**Exercise: comparing density of states near the Fermi level and formation energy across crystals that contain titanium**

For this exercise, 11 crystals that contain titanium were calculated with PBEsol in Quantum ESPRESSO, and the table gives their density of states near the Fermi level and formation energy.

```
crystal              DOS within 0.2 eV of the Fermi level (states/eV per atom)  formation energy (eV/atom)
La2ScTiO6 (Fm-3m)                                                         0.44                      −3.363
LaYTi2O6 (P4/mmm)                                                         0.40                      −3.201
HfTiN2 (P4/mmm)                                                           0.39                      −1.919
TiTaNb2N4 (R-3m)                                                          0.42                      −1.373
Ti4Ga2CN (P-3m1)                                                          0.41                      −1.100
Ti2RuC2N (P-3m1)                                                          0.63                      −0.700
TiNbSi4 (Amm2)                                                            0.41                      −0.588
Ti3TaSi3Ge (Pm)                                                           0.60                      −0.507
TiPdSi (P4/nmm)                                                           0.73                      −0.426
TiCo2 (cubic Laves)                                                       1.35                      −0.319
TiNb (I4_1/amd)                                                           1.68                       0.030
```

If we order the crystals by density of states near the Fermi level, the formation energy mostly increases along the list as well. Check La2ScTiO6 and Ti4Ga2CN for yourself. La2ScTiO6 has the higher density of states near the Fermi level (0.44 states/eV per atom, against 0.41 states/eV per atom for Ti4Ga2CN), yet its formation energy (−3.363 eV/atom) is lower than that of Ti4Ga2CN (−1.100 eV/atom). Looking down the density of states near the Fermi level column, the largest value belongs to TiNb (1.68 states/eV per atom) and the smallest to HfTiN2 (0.39 states/eV per atom).